Volume per atom, formation energy and density for a set of crystals of space group Imm2

The volume per atom, formation energy and density given here for 15 crystals of space group Imm2 were calculated, with PBE as the method and VASP 6.6.1 as the code. Keep in mind that the mean atomic mass comes from the formula alone, not from the calculations.

```
crystal      volume per atom (Å³)  mean atomic mass (u)  formation energy (eV/atom)  density (g/cm³)
Al3Ga2As3P2                  22.5                 50.71                     -0.4747              3.7
Li3PbC2                      17.3                 42.01                      0.4883              4.0
Mg6Zn5In                     19.9                 48.96                     -0.0271              4.1
SrAl2Ga2                     22.0                 56.21                     -0.3331              4.3
Zn3Cd4S7                     23.4                 62.16                     -0.6871              4.4
SiGe5                        23.2                 65.21                      0.0110              4.7
ZrTi2SnO8                    11.8                 36.14                     -2.7492              5.1
ZrTi3                        18.9                 58.71                      0.0510              5.2
Ga5Sb2As3                    26.1                 81.69                     -0.2536              5.2
GaIn2As3                     27.6                 87.35                     -0.2657              5.3
Cd3Te2Se                     34.0                111.90                     -0.5061              5.5
CoNi2Si4Ge2                  13.9                 48.21                     -0.3027              5.7
Cd2HgSe2S                    28.8                102.57                     -0.4664              5.9
Zr3Ti                        21.9                 80.38                      0.0406              6.1
CdHg4Se4S                    29.8                126.27                     -0.2751              7.0
```

CdHg4Se4S has the highest density in the table, 7.0 g/cm³, and Al3Ga2As3P2 the lowest, 3.7 g/cm³. The mean atomic mass and the density broadly follow each other in this table: where one is higher, the other is mostly higher.

Against the tendency, the density of SiGe5 is lower than that of CoNi2Si4Ge2 (4.7 g/cm³ against 5.7 g/cm³), even though SiGe5 has the higher mean atomic mass (65.21 u against 48.21 u). Although the atoms of SiGe5 are heavier than those of CoNi2Si4Ge2, each one occupies 23.2 Å³ compared with 13.9 Å³. Since density is mean atomic mass over volume per atom, this larger volume is what makes SiGe5 the less dense crystal. Comparing Al3Ga2As3P2 with ZrTi2SnO8 gives another case of this kind. The mean atomic mass is higher for Al3Ga2As3P2, 50.71 u against 36.14 u for ZrTi2SnO8, but the density of Al3Ga2As3P2, at 3.7 g/cm³, is lower than the 5.1 g/cm³ found for ZrTi2SnO8. Comparing Al3Ga2As3P2 with ZrTi2SnO8, the heavier atoms belong to Al3Ga2As3P2, but so does the larger volume per atom (22.5 Å³ against 11.8 Å³). Density is mean atomic mass over volume per atom, and here the volume wins, so Al3Ga2As3P2 is the less dense of the two. Although the mean atomic mass of Mg6Zn5In (48.96 u) is close to that of CoNi2Si4Ge2 (48.21 u), their density differs clearly, 4.1 g/cm³ for Mg6Zn5In and 5.7 g/cm³ for CoNi2Si4Ge2.